We report the band gaps of 6 crystals of space group P3m1. The values were obtained from PBEsol calculations in Elk. The calculations used structures that had previously been relaxed with HSE06. The mean atomic mass follows from the formula alone and does not come from the calculations.

| crystal | mean atomic mass (u) | band gap (eV) |
|---|---|---|
| Cd2SeS | 83.96 | 0.61 |
| MgHgS2 | 72.25 | 0.71 |
| MgCdS2 | 50.21 | 1.84 |
| AlAgS2 | 49.74 | 1.67 |
| MgZnS2 | 38.45 | 2.31 |
| GaAlN2 | 31.18 | 2.90 |

A higher mean atomic mass generally goes with a smaller band gap, although not in every case. The tendency does not hold for MgCdS2 and AlAgS2. Although MgCdS2 has a higher mean atomic mass, 50.21 u compared with 49.74 u, its band gap of 1.84 eV is larger than the 1.67 eV of AlAgS2. The series MgZnS2 2.31 eV, MgCdS2 1.84 eV, MgHgS2 0.71 eV replaces one element by the next one down its group. The band gap falls with each replacement.